# Band gap and density computed for crystals of space group P-43m

The band gap and density given below for 12 crystals of space group P-43m come from calculations with PBEsol in VASP 6.6.1.

```
crystal   band gap (eV)  density (g/cm³)
ScAl3N4             3.2             3.32
Ge7Sn               0.0             5.37
SiGe7               0.2             4.97
GaAl3N4             3.3             4.01
BC7                 0.0             3.37
ZrSi7               0.0             2.72
HfSi7               0.0             3.55
Si7C                0.0             2.52
Ga3AlN4             2.3             5.45
Ga3InP4             1.2             4.35
Ga4SbP3             0.3             4.65
Ga4SbAs3            0.0             5.38
```

- At one end of the range sits Ga3AlN4, whose density is 5.45 g/cm³, and at the other end sits Si7C, with 2.52 g/cm³.
- No consistent trend links the density to the band gap in these data.
- For the 5 crystals that contain gallium, the mean density comes to 4.77 g/cm³, and for the rest it comes to 3.69 g/cm³.